Crystals that contain niobium: c-axis Drude plasma energy, elastic constant C44 and c-axis product of resistivity and mean free path

The table below lists the c-axis Drude plasma energy, elastic constant C44 and c-axis product of resistivity and mean free path of 15 crystals that contain niobium, all calculated with PBEsol in Quantum ESPRESSO 7.5.

| crystal | c-axis Drude plasma energy (eV) | C44 (GPa) | c-axis product of resistivity and mean free path (×10⁻¹⁶ Ω m²) |
|---|---|---|---|
| NbVMo (I4mm) | 5.892 | 27 | 7.8 |
| TiNb2 (CdI2 type) | 5.896 | 46 | 5.9 |
| NbCo2Cu (P4/mmm) | 2.555 | 84 | 19.2 |
| NbAlRu2 (P4/mmm) | 2.560 | 108 | 39.6 |
| HfNbC2 (P-3m1) | 4.155 | 113 | 17.5 |
| NbRh (P4/mmm) | 7.844 | 118 | 5.5 |
| TaNbN (P3m1) | 6.377 | 121 | 9.5 |
| NbGaCo2 (P4/mmm) | 5.228 | 123 | 9.2 |
| NbPd3 (I4/mmm) | 3.689 | 124 | 18.0 |
| NbAlCo2 (P4/mmm) | 5.386 | 127 | 8.3 |
| NbZn (P4/mmm) | 3.586 | 131 | 21.0 |
| HfNbCN (P4/mmm) | 7.410 | 148 | 7.2 |
| NbNi2Rh (P4/mmm) | 2.899 | 150 | 36.9 |
| HfNbC2 (P4/mmm) | 6.570 | 182 | 8.9 |
| NbRhIr2 (P4/mmm) | 5.430 | 246 | 11.9 |

Of the crystals in the table, NbRhIr2 has the highest elastic constant C44 (246 GPa) and NbVMo has the lowest elastic constant C44 (27 GPa). In this table there is no clear relationship between the c-axis product of resistivity and mean free path and the elastic constant C44.